# Results for point defects in crystals that contain sulfur: maximum gap near the Fermi level, change in volume per atom and distance to the site's neighbours

Below are maximum gap near the Fermi level, change in volume per atom and distance to the site's neighbours of 11 point defects in crystals that contain sulfur. All values come from r2SCAN calculations run in the unnamed code.

```
crystal	crystal structure	defect	max. gap near the Fermi level (eV)	change in volume (%)	mean distance to neighbours (Å)
La3SO3	R-3	Sb-doped, cell of 28 atoms	0.550	3.44	3.174
Mg2InCuS4	I-42m	Ag-doped, cell of 32 atoms	1.555	1.85	2.532
ZnS	zinc blende	12.5% Au	1.847	1.71	2.435
Li3NbS4	P-43m	4.17% Ga	1.624	1.55	2.539
CuBS2	I-42d	Ag-doped, cell of 40 atoms	1.974	1.53	2.427
FePS	P2_1/c	Ru-doped, cell of 36 atoms	0.643	1.37	2.313
AgGaS2	I-42d	10% In	1.478	1.33	2.467
PtS	P4_2/mmc	Ge-doped, cell of 32 atoms	0.278	0.71	2.383
MgZr2PbS6	Pmm2	Ta-doped, cell of 30 atoms	1.627	-0.47	2.419
PbS	rock salt	3.7% Ir	0.591	-1.58	2.457
SnS	Pnma	C-doped, cell of 32 atoms	0.921	-3.02	2.188
```

The maximum gap near the Fermi level spans 0.278 eV (Ge-doped PtS) to 1.974 eV (Ag-doped CuBS2). Across these entries the maximum gap near the Fermi level and the change in volume per atom vary without a clear pattern between them.